The table reports surface energy and mean nearest-neighbour distance for 8 films that contain platinum. These values were not measured but calculated, with MACE-MPA-0 in MACE.

```
crystal           crystal structure    film  surface energy (J/m²)  mean nearest-neighbour distance (Å)
NiPtGe2(010)                 Pmc2_1   6.0 Å                  1.335                               2.3987
Pt3W(100)                    I4/mmm   7.8 Å                  2.111                               2.6721
Al3Cu4AgPt2(010)                 Cm   6.3 Å                  1.113                               2.5180
YGa3Pt(100)                   I-4m2   4.1 Å                  0.991                               2.6997
NiPtTe2(10-10)                P-3m1  14.5 Å                  0.299                               2.6714
PtSi(001)                      Pnma   9.0 Å                  1.376                               2.4331
Al2CuPt(100)                   P2_1   4.7 Å                  1.050                               2.4883
PtRhO4(010)                    Cmmm  12.9 Å                  0.715                               1.9883
```

The mean nearest-neighbour distance is largest for YGa3Pt(100) (2.6997 Å) and smallest for PtRhO4(010) (1.9883 Å). A clear correlation between mean nearest-neighbour distance and surface energy is not found in the present data. The crystals Pt3W(100) and YGa3Pt(100) have nearly the same mean nearest-neighbour distance (2.6721 Å and 2.6997 Å) but clearly different surface energies (2.111 J/m² and 0.991 J/m²).